## Crystals that contain silicon: minimum direct gap and formation energy

I calculated the minimum direct gap and formation energy of 9 crystals that contain silicon with PBEsol. The program used was VASP. The results are collected in the table. The mean atomic mass is not a calculated result. It follows directly from the chemical formula. We should keep one limit in mind. These calculations cannot tell whether each crystal can actually be made. Some are only known on paper.

| crystal | minimum direct gap (eV) | mean atomic mass (u) | formation energy (eV/atom) |
|---|---|---|---|
| SiGe5 (P2/m) | 0.352 | 65.2 | 0.007 |
| Y6ZnSiN8 (Pm) | 1.247 | 46.2 | -1.386 |
| Zr2SiN4 (Pm) | 2.041 | 38.1 | -1.242 |
| HfTiSi2O8 (Pmmm) | 1.545 | 34.2 | -2.921 |
| LaScSi2O7 (C2) | 4.920 | 32.0 | -3.274 |
| Mg4HfSiO8 (F-43m) | 4.314 | 30.8 | -2.965 |
| SiO2 (Pna2_1) | 5.685 | 20.0 | -2.885 |
| Si5CN8 (I-4) | 2.458 | 18.9 | -0.795 |
| Si3CO8 (P3m1) | 5.085 | 18.7 | -2.276 |

SiO2 has a minimum direct gap of 5.685 eV. This is the largest minimum direct gap in the table. SiGe5 has the smallest minimum direct gap, at 0.352 eV. In most cases, a larger minimum direct gap goes with a lower mean atomic mass. The trend does not hold for LaScSi2O7 and Si5CN8. LaScSi2O7 has a minimum direct gap of 4.920 eV, while Si5CN8 has 2.458 eV. However, LaScSi2O7 has a mean atomic mass of 32.0 u, which is higher than the 18.9 u of Si5CN8. A mean minimum direct gap of 4.310 eV is found for the 5 crystals that contain oxygen. The remaining crystals give a mean of 1.524 eV.